Data on crystals that contain manganese: maximum atomic spin moment and minimum direct gap

For 8 crystals that contain manganese, the maximum atomic spin moment and minimum direct gap were calculated with PBE using CP2K, and the results are given below. The crystal structures were relaxed beforehand with r2SCAN. No calculation is needed for the mean atomic mass, which follows from the formula.

```
crystal  structure  max. spin moment of an atom (μB)  mean atomic mass (u)  minimum direct gap (eV)
MnCO3         R-3c                              4.82                    23                    2.609
MnAl2O4     spinel                              4.75                    25                    2.521
TiMnO3         R-3                              4.66                    30                    1.603
MnGeO3         R-3                              4.80                    35                    1.371
ZrMnO3         R-3                              4.79                    39                    2.363
MnSnO3         R-3                              4.82                    44                    0.356
SrMnSbF     P4/nmm                              4.29                    71                    0.820
LaMnSbO     P4/nmm                              4.25                    83                    0.702
```

Of all entries, MnCO3 has the largest minimum direct gap (2.609 eV) and MnSnO3 the smallest (0.356 eV). Across the table, the minimum direct gap tends to be smaller in crystals whose mean atomic mass is higher. Compare ZrMnO3 and TiMnO3: the mean atomic mass is 39 u for ZrMnO3 and 30 u for TiMnO3, while the minimum direct gap is 2.363 eV and 1.603 eV. So the crystal with the higher mean atomic mass here has the larger minimum direct gap.